Table of change in volume per atom, distance to the site's neighbours and substitution energy for indium-doped crystals

For 11 indium-doped crystals I calculated the change in volume per atom, distance to the site's neighbours and substitution energy with MACE-MPA-0, using MACE, and collected the results below.

\begin{tabular}{lrrrrr}
\hline
crystal & crystal structure & defect & change in volume (\%) & mean distance to neighbours (Å) & substitution energy (eV) \\
\hline
Si3Ge3N8 & R3 & In-doped, cell of 28 atoms & 2.95 & 2.1021 & 1.9 \\
ZrNbO4 & P-4m2 & In-doped, −2.4\% biaxial strain in the (001) plane, cell of 24 atoms & 1.46 & 2.2886 & 0.5 \\
Hf2SiGeO8 & I-4 & In-doped, cell of 24 atoms & 2.63 & 2.3134 & 7.8 \\
Si7Sn & P-43m & In-doped, cell of 32 atoms & 0.09 & 2.5463 & 0.5 \\
Si & diamond & In-doped, cell of 32 atoms & 2.28 & 2.5526 & 1.1 \\
Si3Ge2Sn & P3m1 & In-doped, cell of 24 atoms & 0.14 & 2.5929 & 0.3 \\
Ge3Sn & P-3m1 & In-doped, cell of 32 atoms & 1.44 & 2.7109 & 0.5 \\
ZnHgTeSe & R3m & In-doped, cell of 28 atoms & 2.39 & 2.8268 & 0.3 \\
Mg2Cd2Te3S & Pmm2 & In-doped, cell of 32 atoms & -0.51 & 2.8653 & 0.5 \\
Pb6Te2Se3S & P3m1 & In-doped, cell of 36 atoms & -0.85 & 2.9536 & 0.4 \\
MgAl & R-3m & In-doped, cell of 32 atoms & 1.33 & 3.1027 & -0.1 \\
\hline
\end{tabular}

Of all the crystals here, In-doped MgAl has the lowest substitution energy, -0.1 eV, and In-doped Hf2SiGeO8 the highest, 7.8 eV. Substitution energy and distance to the site's neighbours tend to move in opposite directions here. The crystals with a higher substitution energy mostly show a smaller distance to the site's neighbours. In-doped Mg2Cd2Te3S and In-doped Si3Ge2Sn go against this. In-doped Mg2Cd2Te3S has the higher substitution energy of the two (0.5 eV against 0.3 eV), yet its distance to the site's neighbours is larger: 2.8653 Å against 2.5929 Å. For the defect energies, atoms are exchanged with the pure elements, and the defects carry no charge.